The table lists 12 sheets that contain nitrogen. For each one it gives the band gap and mean nearest-neighbour distance. All values were calculated with PBE in VASP.

```json
[
  {"crystal": "HfPbPN", "band gap (eV)": 0.000, "mean nearest-neighbour distance (Å)": 2.4057},
  {"crystal": "TaBrN", "band gap (eV)": 0.000, "mean nearest-neighbour distance (Å)": 2.2922},
  {"crystal": "In2NCl", "band gap (eV)": 0.906, "mean nearest-neighbour distance (Å)": 2.2095},
  {"crystal": "Ge2IN", "band gap (eV)": 0.895, "mean nearest-neighbour distance (Å)": 2.1905},
  {"crystal": "Ge2NCl", "band gap (eV)": 0.666, "mean nearest-neighbour distance (Å)": 2.1316},
  {"crystal": "Zn2NCl", "band gap (eV)": 0.484, "mean nearest-neighbour distance (Å)": 2.0692},
  {"crystal": "Sb3AsN4", "band gap (eV)": 1.681, "mean nearest-neighbour distance (Å)": 2.0095},
  {"crystal": "Zn2NF", "band gap (eV)": 0.000, "mean nearest-neighbour distance (Å)": 1.9889},
  {"crystal": "Al2NCl", "band gap (eV)": 2.487, "mean nearest-neighbour distance (Å)": 1.9477},
  {"crystal": "SbAs3N4", "band gap (eV)": 1.681, "mean nearest-neighbour distance (Å)": 1.9287},
  {"crystal": "AsN", "band gap (eV)": 1.909, "mean nearest-neighbour distance (Å)": 1.9012},
  {"crystal": "B2PN", "band gap (eV)": 1.731, "mean nearest-neighbour distance (Å)": 1.5636}
]
```

At the top for mean nearest-neighbour distance stands HfPbPN, with 2.4057 Å. At the bottom stands B2PN, with 1.5636 Å. In most cases, the crystal with the larger band gap has the smaller mean nearest-neighbour distance. In2NCl and Zn2NF go against the trend. The band gap is 0.906 eV for In2NCl and 0.000 eV for Zn2NF. But the mean nearest-neighbour distance is 2.2095 Å for In2NCl and 1.9889 Å for Zn2NF, so it is larger for In2NCl.